For 15 point defects in crystals that contain tellurium, the change in volume per atom and distance to the site's neighbours were calculated with SevenNet at the SevenNet-0+D3(BJ) level. The results are given in the table.

| crystal | crystal structure | defect | change in volume (%) | mean distance to neighbours (Å) |
|---|---|---|---|---|
| Bi6TeSe5 | P3m1 | Cl-doped, cell of 36 atoms | 0.225 | 2.942 |
| CdAg2GeTe4 | I-42m | Sn-doped, cell of 32 atoms | 1.162 | 2.776 |
| Mg2Hg2Te3Se | Pmm2 | 8.33% Sb | -0.085 | 2.743 |
| Mo2TeSe3 | P3m1 | Sc-doped, cell of 24 atoms | 0.633 | 2.713 |
| Ga2TeSe | P3m1 | Br-doped, cell of 48 atoms | 0.218 | 2.712 |
| MgTe | wurtzite | Br-doped, cell of 36 atoms | -0.937 | 2.688 |
| GaCuTe2 | I-42d | 25% Ge | 0.846 | 2.686 |
| Mg2Zn4Te3S3 | P3m1 | Sb-doped, cell of 36 atoms | 2.061 | 2.679 |
| ZnCdTe2 | P3m1 | Li-doped, cell of 36 atoms | -0.058 | 2.666 |
| In2TeSe | P-6m2 | 25% As | -1.036 | 2.635 |
| MgCd2HgTe4 | Cm | 25% Cu | -4.262 | 2.574 |
| WMoTeS3 | P3m1 | 16.7% As | -0.780 | 2.563 |
| Ga8Te4Se3S | P3m1 | 12.5% Zn | -0.886 | 2.551 |
| Ga3InTe4 | P3m1 | S-doped, cell of 32 atoms | -1.355 | 2.525 |
| W2TeSe3 | P3m1 | P-doped, cell of 24 atoms | -1.730 | 2.463 |

Among the crystals listed, the change in volume per atom is largest for Sb-doped Mg2Zn4Te3S3, at 2.061 %, and smallest for MgCd2HgTe4 with 25% Cu, at -4.262 %. A larger change in volume per atom is, in most cases, accompanied by a larger distance to the site's neighbours. Sb-doped Mg2Zn4Te3S3 goes against this: its change in volume per atom is larger than that of Mg2Hg2Te3Se with 8.33% Sb (2.061 % against -0.085 %), yet its distance to the site's neighbours is smaller (2.679 Å against 2.743 Å).